Results for crystals of space group P31m that contain tin: formation energy and lattice parameter a

Below are formation energy and lattice parameter a for 11 crystals of space group P31m that contain tin. All numbers come from our own PBE calculations in VASP.

```
crystal        formation energy (eV/atom)  a (Å)
Si5SnC6                             -0.06  5.493
Mg3Si2SnN6                          -0.68  5.562
Mg3SiSn2N6                          -0.47  5.777
HfSn5C6                              0.59  6.241
GeSn6C5                              0.74  6.437
Si5Sn                                0.10  6.898
Ge6Sn3Te3SeS5                       -0.21  7.044
V17Au3Sn6                            0.07  7.586
Mn17Ag3Sn3Sb3                        0.28  7.626
Li17Ni3Sn6                          -0.32  7.753
NiAg9Sn3                             0.01  8.044
```

The formation energy does not follow the lattice parameter a in any clear way here.